Below are 8 crystals that contain cobalt with their mean nearest-neighbour distance and density, all computed with PBEsol using the unnamed plane-wave code.

| crystal | mean nearest-neighbour distance (Å) | density (g/cm³) |
|---|---|---|
| ThCo2 (P6/mmm) | 2.51 | 11.31 |
| Co3Ni2Si10 (R-3m) | 2.28 | 5.04 |
| Fe2CoNi (P4/mmm) | 2.46 | 8.81 |
| Ba2CoAg2Se2O2 (I4/mmm) | 2.49 | 7.18 |
| Al3CoCuPt (P4mm) | 2.53 | 8.60 |
| In4CoPd (P4/mmm) | 2.67 | 8.57 |
| Al5Co2Ni3 (Cmmm) | 2.45 | 6.17 |
| Th3Co3SnPb2 (Amm2) | 2.78 | 12.34 |

Sorting by density roughly sorts by mean nearest-neighbour distance as well, with larger mean nearest-neighbour distances mostly among crystals of higher density. The tendency fails for ThCo2 compared with In4CoPd. Its density is higher (11.31 g/cm³ against 8.57 g/cm³), but its mean nearest-neighbour distance is smaller (2.51 Å against 2.67 Å). The 3 crystals that contain nickel have a mean density of 6.67 g/cm³, the others one of 9.60 g/cm³. Of all entries, Th3Co3SnPb2 reaches the highest density, 12.34 g/cm³, while Co3Ni2Si10 has the lowest density, 5.04 g/cm³.

Some of these crystals exist only on paper, and calculations of this kind do not show which of them can be made.